The table lists formation energy and lattice parameter a for 9 crystals of space group P-43m, calculated with PET-OMat-S+D3(BJ) in UPET. Only the mean atomic mass is not computed here. It is derived from the formula.

```json
[
  {"crystal": "Hg4TeSe3", "formation energy (eV/atom)": -0.131, "a (Å)": 6.28, "mean atomic mass (u)": 145.9},
  {"crystal": "In4Sb3As", "formation energy (eV/atom)": -0.054, "a (Å)": 6.44, "mean atomic mass (u)": 112.4},
  {"crystal": "Ga3InSb4", "formation energy (eV/atom)": -0.061, "a (Å)": 6.23, "mean atomic mass (u)": 101.4},
  {"crystal": "In4SbAs3", "formation energy (eV/atom)": -0.119, "a (Å)": 6.23, "mean atomic mass (u)": 100.7},
  {"crystal": "In4As3P", "formation energy (eV/atom)": -0.167, "a (Å)": 6.06, "mean atomic mass (u)": 89.4},
  {"crystal": "Ga4As3P", "formation energy (eV/atom)": -0.312, "a (Å)": 5.62, "mean atomic mass (u)": 66.8},
  {"crystal": "Al4Sb3P", "formation energy (eV/atom)": -0.147, "a (Å)": 5.97, "mean atomic mass (u)": 63.0},
  {"crystal": "GaIn3N4", "formation energy (eV/atom)": -0.160, "a (Å)": 4.89, "mean atomic mass (u)": 58.8},
  {"crystal": "Al4As3P", "formation energy (eV/atom)": -0.448, "a (Å)": 5.61, "mean atomic mass (u)": 45.5}
]
```

Where the formation energy is higher, the lattice parameter a is larger in most cases. Not every pair follows this. For GaIn3N4 the formation energy is −0.160 eV/atom, for Ga4As3P it is −0.312 eV/atom, yet the lattice parameter a of GaIn3N4, at 4.89 Å, is smaller than the 5.62 Å of Ga4As3P.

The formation energy ranges from −0.448 eV/atom for Al4As3P to −0.054 eV/atom for In4Sb3As. The 4 crystals that contain phosphorus have a mean formation energy of −0.269 eV/atom. The others average −0.105 eV/atom.